## Indium-doped crystals: density of states near the Fermi level and substitution energy

This table holds calculated density of states near the Fermi level and substitution energy for 18 indium-doped crystals. The method is PBE+D3(BJ), and the program is VASP.

\begin{tabular}{lrrrr}
\hline
crystal & crystal structure & defect & DOS within 0.4 eV of the Fermi level (states/eV per atom) & substitution energy (eV) \\
\hline
TiSnTe4 & P3m1 & In-doped, cell of 24 atoms & 0.594 & -0.1 \\
Pt3Se4S2 & P-3m1 & In-doped, cell of 36 atoms & 0.201 & 0.1 \\
NbSnTe4 & P2/m & In-doped, cell of 24 atoms & 0.527 & 0.1 \\
TiSnSe2S2 & P3m1 & In-doped, cell of 24 atoms & 0.277 & 0.4 \\
SnO & P4/nmm & In-doped, cell of 32 atoms & 0.095 & 0.4 \\
NbSnS4 & P-3m1 & In-doped, cell of 24 atoms & 0.444 & 0.5 \\
ZrPtSe4 & P-3m1 & In-doped, cell of 24 atoms & 0.308 & 0.5 \\
VWTe2S2 & P-6m2 & In-doped, cell of 24 atoms & 0.279 & 1.7 \\
HfTe2 & CdI2 type & In-doped, cell of 27 atoms & 0.310 & 2.6 \\
NbTe2 & C2/m & In-doped, cell of 27 atoms & 0.458 & 2.6 \\
TaSe2 & CdI2 type & In-doped, −3\% biaxial strain in the (0001) plane, cell of 27 atoms & 0.497 & 3.1 \\
TaNbSe3S & P3m1 & In-doped, cell of 24 atoms & 0.588 & 3.2 \\
TaWSe4 & P-6m2 & In-doped, cell of 24 atoms & 0.622 & 3.7 \\
ZrWS4 & P-6m2 & In-doped, cell of 24 atoms & 0.178 & 3.9 \\
TiMoSeS3 & P3m1 & In-doped, cell of 24 atoms & 0.293 & 3.9 \\
TaMoS4 & P-6m2 & In-doped, cell of 24 atoms & 0.583 & 4.9 \\
ReMo3S8 & Pmm2 & In-doped, cell of 24 atoms & 0.467 & 5.1 \\
NbMo3S8 & Pmm2 & In-doped, cell of 24 atoms & 0.491 & 5.2 \\
\hline
\end{tabular}

The density of states near the Fermi level ranges from 0.095 states/eV per atom for In-doped SnO up to 0.622 states/eV per atom for In-doped TaWSe4. Sorting by substitution energy does not bring the density of states near the Fermi level into any clear order. The 4 crystals that contain tantalum have a mean density of states near the Fermi level of 0.573 states/eV per atom. The others average 0.352 states/eV per atom.